**Formation energy, density and mean nearest-neighbour distance for a set of crystals of space group I4/mmm that contain oxygen**

The following 19 crystals of space group I4/mmm that contain oxygen are listed with their formation energy, density and mean nearest-neighbour distance, as calculated with r2SCAN in the program VASP 6.6.1. The mean atomic mass in the table is not a result of the calculations but follows directly from the chemical formula.

| crystal | mean atomic mass (u) | formation energy (eV/atom) | density (g/cm³) | mean nearest-neighbour distance (Å) |
|---|---|---|---|---|
| SiO2 | 20.03 | -3.04 | 1.9 | 1.60 |
| MgAl2O4 | 20.32 | -2.14 | 3.4 | 1.75 |
| Lu2MgO4 | 62.61 | -3.35 | 9.1 | 2.00 |
| Sc2CuO4 | 31.06 | -2.81 | 4.8 | 2.01 |
| GaO | 42.86 | -1.71 | 5.2 | 2.01 |
| Y2GeO4 | 44.92 | -2.43 | 5.6 | 2.04 |
| Ca2HfO4 | 46.09 | -3.47 | 5.4 | 2.08 |
| CaZn2O3 | 36.47 | -2.05 | 5.4 | 2.08 |
| Ba2CuWO6 | 61.80 | -2.50 | 7.6 | 2.11 |
| Sr2RuO4 | 48.62 | -2.37 | 5.9 | 2.12 |
| Sr3Ru2O7 | 48.08 | -2.27 | 6.1 | 2.12 |
| NaAgO | 48.95 | -0.94 | 4.8 | 2.15 |
| InO | 65.41 | -1.57 | 5.9 | 2.20 |
| Ba3Zr2O7 | 58.87 | -3.53 | 6.1 | 2.26 |
| TlO | 110.19 | -0.75 | 9.0 | 2.29 |
| Ba3Pb2O7 | 78.20 | -2.15 | 7.6 | 2.30 |
| Sr2Ti2P2OF2 | 42.99 | -2.66 | 4.2 | 2.35 |
| Cd4Sb2O | 101.31 | -0.25 | 7.3 | 2.47 |
| Cs2Rb2Br2O | 87.51 | -1.64 | 3.5 | 2.96 |

Among these crystals, the mean nearest-neighbour distance is largest for Cs2Rb2Br2O and smallest for SiO2, at 2.96 Å and 1.60 Å respectively. As a rule, the crystals with the higher mean atomic mass are also those whose mean nearest-neighbour distance is larger.

The trend does not hold everywhere. Compared with Sr2Ti2P2OF2, Lu2MgO4 has a higher mean atomic mass (62.61 u against 42.99 u), but its mean nearest-neighbour distance is smaller (2.00 Å against 2.35 Å). A steady rise in mean nearest-neighbour distance is seen in GaO 2.01 Å, InO 2.20 Å, TlO 2.29 Å, where one element moves down its group and the rest stays unchanged.